The table below gives the calculated density and effective hole mass of 13 crystals that contain potassium, obtained with PBE in Quantum ESPRESSO.

```
crystal           density (g/cm³)  hole mass (mₑ)
KNO3 (R3m)                   2.03            3.86
K2WO4 (spinel)               4.23            3.32
K3MoBr6 (Fm-3m)              3.10            2.46
KTaO3 (R-3)                  5.67            2.30
KGe2Br5 (I4/mcm)             3.72            2.15
K4IF3 (Pm-3m)                2.38            1.78
KTi2BiO6 (Amm2)              5.72            1.60
KTiCuN2 (P-4m2)              3.67            1.57
KBr (rock salt)              2.65            1.42
K2AgBi (Cmcm)                4.43            1.28
KH (rock salt)               1.44            1.24
KPb2PCl2 (P-6m2)             5.14            0.62
KMgSb (P4/nmm)               3.15            0.54
```

KTi2BiO6 has the highest density in the table (5.72 g/cm³), and KH the lowest density (1.44 g/cm³). Across these crystals, the density shows no clear trend with the effective hole mass. The effective hole mass hardly separates KTi2BiO6 (1.60 mₑ) from KTiCuN2 (1.57 mₑ), yet their densities are 5.72 g/cm³ and 3.67 g/cm³.